Table of volume per atom and formation energy for crystals of space group P-3m1

The table lists volume per atom and formation energy for 11 crystals of space group P-3m1, calculated with MACE-MPA-0 in MACE 0.3.16.

```
crystal,volume per atom (Å³),formation energy (eV/atom)
Co2NiCu3,11.39,0.048
In3Ag2,23.75,-0.002
V2Co3Si4,13.44,-0.316
TiAl3Pt2,15.61,-0.579
Rh3Si2,14.11,-0.818
Nb4CN3,11.01,-0.886
Nb2Pb4O9,16.57,-1.906
Y2CuAgO4,16.55,-2.455
Ba3ZrSn2O9,14.90,-2.694
La2O3,16.51,-3.600
GdLuO3,13.54,-3.667
```

In3Ag2 has the largest volume per atom (23.75 Å³), Nb4CN3 the smallest volume per atom (11.01 Å³). Volume per atom and formation energy show no clear relation in this table. For Nb2Pb4O9 the volume per atom is 16.57 Å³ and the formation energy -1.906 eV/atom, for La2O3 they are 16.51 Å³ and -3.600 eV/atom. Similar volume per atom, clearly different formation energy.